Point defects in crystals that contain molybdenum and their calculated substitution energy and density of states near the Fermi level

For each of 8 point defects in crystals that contain molybdenum, the workflow calculated the substitution energy and density of states near the Fermi level with r2SCAN, using the unnamed code. The results are collected in the following table.

| crystal | crystal structure | defect | substitution energy (eV) | DOS within 0.4 eV of the Fermi level (states/eV per atom) |
|---|---|---|---|---|
| Mo2C | P-31m | Si-doped, cell of 27 atoms | 2.7 | 0.570 |
| GaMo2C | P6_3/mmc | Si-doped, cell of 32 atoms | 0.0 | 0.538 |
| WMo2 | CdI2 type | Ta-doped, cell of 27 atoms | -0.5 | 0.505 |
| WMoN2 | P-3m1 | V-doped, cell of 36 atoms | -2.0 | 0.452 |
| MoSiC2 | P6_3mc | Ga-doped, cell of 32 atoms | 1.0 | 0.397 |
| Ta2WMoP4 | Amm2 | Te-doped, cell of 24 atoms | 3.2 | 0.326 |
| TaMoCN | P3m1 | W-doped, cell of 32 atoms | 0.5 | 0.310 |
| MoSi2 | I4/mmm | W-doped, cell of 27 atoms | 0.5 | 0.094 |

No clear connection between the substitution energy and the density of states near the Fermi level can be seen in these results. All defects are treated as neutral, with energies given for atoms exchanged with the pure elements.